# Calculated change in volume per atom and distance to the site's neighbours for point defects in crystals that contain germanium

This table contains calculated values of change in volume per atom and distance to the site's neighbours for 16 point defects in crystals that contain germanium. The calculations used PET-OMat-S and were carried out in UPET 0.3.1.

```
crystal,crystal structure,defect,change in volume (%),mean distance to neighbours (Å)
SiGe3,P6_3mc,"4.17% Al, −1.6% biaxial strain in the (0001) plane",0.3,2.422
Si3Ge3Sn2,R3m,8.33% Ga,-0.1,2.546
ZnCu2GeSe4,I-42m,"As-doped, cell of 32 atoms",-0.2,2.394
Ge7C,P-3m1,25% B,0.4,2.244
CdCu2GeTe4,I-42m,"In-doped, cell of 40 atoms",0.5,2.878
La3ScGe3,P-6m2,"Ti-doped, cell of 28 atoms",-0.6,2.607
HfGe5N8,I-4,"Sb-doped, cell of 28 atoms",2.5,2.079
Si2GeC,Pmc2_1,12.5% P,-0.5,2.318
Pd2SiGe,Pmc2_1,"Al-doped, cell of 32 atoms",0.1,2.686
Si2GeSnO8,Immm,"Ta-doped, cell of 48 atoms",-0.3,1.977
ZnGeN2,R3m,"Bi-doped, cell of 28 atoms",3.9,2.322
Si2Ge9Sn,P3m1,"Sb-doped, cell of 48 atoms",0.3,2.661
LaNi2Ge2,I4/mmm,"Pt-doped, cell of 25 atoms",1.4,2.525
Ge3Sn2,Cm,"Al-doped, cell of 30 atoms",0.0,2.585
SiGeSn,P3m1,8.33% As,0.4,2.567
Si3Ge,Cmcm,"B-doped, cell of 32 atoms",-2.6,2.108
```

In this set of crystals, change in volume per atom shows no clear dependence on distance to the site's neighbours.